Below are the mean nearest-neighbour distance and density of 14 crystals that contain aluminium. All values come from calculations with r2SCAN in the unnamed code.

| crystal | structure | mean nearest-neighbour distance (Å) | density (g/cm³) |
|---|---|---|---|
| AlAu | P4/nmm | 2.568 | 11.094 |
| AlInIr6 | P4/mmm | 2.707 | 18.218 |
| AlAs | zinc blende | 2.459 | 3.698 |
| Al2AsP | P-6m2 | 2.560 | 3.903 |
| AlInAsP | P3m1 | 2.479 | 4.243 |
| Al4Sb3As | Pm-3m | 2.813 | 5.114 |
| AlInPt6 | P4/mmm | 2.745 | 17.630 |
| AlBAs2 | P3m1 | 2.211 | 4.289 |
| Sc2AlN3 | I4/mmm | 2.086 | 4.193 |
| Al2SbAs | P4/mmm | 2.757 | 4.957 |
| Al5Co2NiIr2 | P2/m | 2.491 | 9.397 |
| AlP | WC type | 2.553 | 2.894 |
| Al3Cu2Rh | P4/mmm | 2.564 | 6.598 |
| KAlO2 | P4_12_12 | 1.995 | 2.785 |

Crystals with a higher density tend to have a larger mean nearest-neighbour distance as well, though not without exception. Not every pair follows the tendency. AlBAs2 has the higher density (4.289 g/cm³, compared with 2.894 g/cm³ for AlP), yet its mean nearest-neighbour distance is smaller (2.211 Å, compared with 2.553 Å). With 2.813 Å, the mean nearest-neighbour distance of Al4Sb3As is the largest in the table. The mean nearest-neighbour distance of KAlO2, 1.995 Å, is the smallest.